Distance to the site's neighbours and change in volume per atom across point defects in crystals that contain cadmium

The table lists the distance to the site's neighbours and change in volume per atom of 9 point defects in crystals that contain cadmium, calculated with SevenNet-0 in SevenNet.

| crystal | crystal structure | defect | mean distance to neighbours (Å) | change in volume (%) |
|---|---|---|---|---|
| CdAg2SnSe2S2 | Fmm2 | O-doped, cell of 32 atoms | 2.316 | −2.2 |
| MgCdC2O6 | R-3 | Ga-doped, cell of 40 atoms | 2.035 | −1.0 |
| ZnCd5SeS5 | P3m1 | In-doped, cell of 48 atoms | 2.527 | 0.2 |
| ZnCdHg2Te4 | Pmm2 | In-doped, cell of 32 atoms | 2.879 | 0.3 |
| MgCdTe2 | P-4m2 | 12.5% In | 2.906 | 0.4 |
| MgCd2Se3 | Cmc2_1 | In-doped, cell of 24 atoms | 2.676 | 1.0 |
| MgCdSeS | P3m1 | Sb-doped, cell of 36 atoms | 2.763 | 1.6 |
| MgZn6CdO8 | Cm | F-doped, cell of 32 atoms | 2.278 | 2.2 |
| CaCdC2O6 | R-3 | Ga-doped, cell of 40 atoms | 1.770 | 3.4 |

No clear trend connects distance to the site's neighbours with change in volume per atom in this table.